The table lists ionisation energy and band gap for 13 films that contain arsenic. All values were calculated with r2SCAN+rVV10 in VASP. Before these calculations, each structure was relaxed with PBE.

```
crystal            crystal structure                     film  ionisation energy (eV)  band gap (eV)
AlAs(110)                zinc blende                   16.2 Å                     5.6            1.3
CaZn2As2(10-11)                P-3m1                    9.7 Å                     4.9            1.1
AlGaAsN(11-20)                   R3m                    7.1 Å                     5.1            1.1
AlGa2Sb2As(010)                 Imm2                    8.6 Å                     4.9            1.0
Ga5Sb3As2(11-20)                 R3m                    8.5 Å                     4.9            0.9
Al3GaSb3As(11-20)                R3m                   10.8 Å                     5.1            0.8
ZnSnAs2(11-20)                  P3m1                    8.4 Å                     5.2            0.7
Al4InAs2P3(11-20)                R3m                    6.0 Å                     5.7            0.7
Ga3SbAs2(010)                   Imm2                   18.8 Å                     4.8            0.6
B7As2P5(110)                       –  11 Å, As at the surface                     5.5            0.6
Al4SbAsP2(010)                    Cm                    6.1 Å                     5.5            0.4
B2AsN(010)                      C2/m                    6.5 Å                     5.2            0.3
Al5As2N3(100)                  I-4m2                    7.1 Å                     3.9            0.2
```

Knowing the ionisation energy of a crystal here says little about its band gap. The 3 crystals that contain phosphorus have a mean ionisation energy of 5.6 eV. The others average 5.0 eV. Al4InAs2P3(11-20) has the highest ionisation energy in the table: 5.7 eV. Al5As2N3(100) has the lowest: 3.9 eV.